## Computed mean nearest-neighbour distance and Poisson's ratio of some crystals of four elements

For 6 crystals of four elements, the following table gives the mean nearest-neighbour distance and Poisson's ratio. All values were calculated with PBEsol, using CP2K.

```
crystal,mean nearest-neighbour distance (Å),Poisson's ratio
Ba2CuTeSe6 (I4/m),2.717,0.3607
NiPdSiGe (Pmm2),2.457,0.3646
SnSbClO2 (Cmcm),2.432,0.2994
Ba2ZrSnO6 (P4/mmm),2.267,0.2329
Ba2TaGaO6 (Fm-3m),2.169,0.2659
LiTa2AgO6 (R3),1.995,0.2818
```

The mean nearest-neighbour distance ranges from 1.995 Å for LiTa2AgO6 to 2.717 Å for Ba2CuTeSe6. As a rule, though not always, the crystals whose mean nearest-neighbour distance is larger are also those whose Poisson's ratio is higher. An exception is Ba2ZrSnO6: its mean nearest-neighbour distance is larger than that of LiTa2AgO6 (2.267 Å against 1.995 Å), yet its Poisson's ratio is lower (0.2329 against 0.2818).